**Computed values for crystals of space group P3m1 that contain chlorine: band gaps**

With HSE06 in VASP 6.6.1, the band gaps were calculated for 13 crystals of space group P3m1 that contain chlorine. The results are listed in the table. The crystal structures were relaxed beforehand with PBE. This is a different method. The mean atomic mass is not a result of the calculations. It follows from the formula.

| crystal | mean atomic mass (u) | band gap (eV) |
|---|---|---|
| Hg2AsCl | 127.89 | 0.0 |
| CdHgSbCl | 117.55 | 0.0 |
| Cd2AsCl | 83.80 | 0.0 |
| CdHgPCl | 94.86 | 0.2 |
| Au2BrCl | 127.32 | 1.1 |
| CuAg2Br2Cl | 79.09 | 1.7 |
| CuAgCl2 | 60.58 | 2.0 |
| Cu2BrCl | 60.61 | 2.2 |
| Mg2PCl | 28.76 | 2.6 |
| NaCuCl2 | 39.36 | 2.8 |
| Na2CuBr2Cl | 50.80 | 3.2 |
| LiCuCl2 | 35.35 | 3.3 |
| Li2CuBr2Cl | 45.45 | 3.6 |

- Of these crystals, 3 contain cadmium. Their mean band gap is 0.1 eV. For the others, it is 2.2 eV.
- On the whole, the mean atomic mass is lower in crystals whose band gap is larger. The trend is not without exceptions.
- Against this tendency, the mean atomic mass of Au2BrCl (127.32 u) is higher than that of Cd2AsCl (83.80 u), although Au2BrCl has a larger band gap (1.1 eV against 0.0 eV).